## On the elastic constant C11, elastic constant C13 and lattice parameter c of crystals with the rutile structure

The table lists the elastic constant C11, elastic constant C13 and lattice parameter c of 7 crystals with the rutile structure, calculated with r2SCAN+D3(BJ) in VASP.

| crystal | C11 (GPa) | C13 (GPa) | c (Å) |
|---|---|---|---|
| Se2C | 6.31 | 5.47 | 5.87 |
| TeO2 | 184.99 | 140.46 | 3.40 |
| CS2 | 6.42 | 5.01 | 5.81 |
| SeI2 | 10.66 | 2.89 | 3.89 |
| PbO2 | 150.90 | 129.43 | 3.41 |
| SI2 | 11.15 | 3.23 | 3.76 |
| CO2 | 11.80 | 9.73 | 4.61 |

With 5.87 Å, Se2C has the largest lattice parameter c of all, while the lattice parameter c of TeO2, 3.40 Å, is the smallest in the table. A higher elastic constant C11 is, for the most part, accompanied by a smaller lattice parameter c. The tendency does not hold for CO2 and SeI2. Although CO2 has a higher elastic constant C11 (11.80 GPa, compared with 10.66 GPa), its lattice parameter c is larger: 4.61 Å against 3.89 Å. The mean lattice parameter c is 5.43 Å for the 3 crystals that contain carbon and 3.62 Å for the others.